The table lists maximum zone-centre phonon frequency without LO shift, c-axis lattice thermal conductivity at 300 K and band gap for 8 crystals of space group R3m that contain germanium. All values were calculated with r2SCAN in the unnamed plane-wave code.

```
crystal	max. phonon at Γ, no LO shift (cm⁻¹)	c-axis lattice thermal conductivity at 300 K (W/(m K))	band gap (eV)
GeTe	157.50	2.0	0.596
HfGe2N4	891.06	4.8	1.426
Ge5Sn3	268.97	8.3	0.000
CuGeAsTe	246.40	11.7	0.000
Ge11Sn3	281.04	17.1	0.000
Si3Ge5	479.25	26.8	0.623
Si3Ge11	404.96	30.5	0.664
Si7Ge	509.85	48.6	0.730
```

As a rule, where the band gap is larger, the maximum zone-centre phonon frequency without LO shift is higher too. GeTe and Ge5Sn3 go against this. GeTe has the larger band gap (0.596 eV against 0.000 eV), yet its maximum zone-centre phonon frequency without LO shift is lower: 157.50 cm⁻¹ against 268.97 cm⁻¹.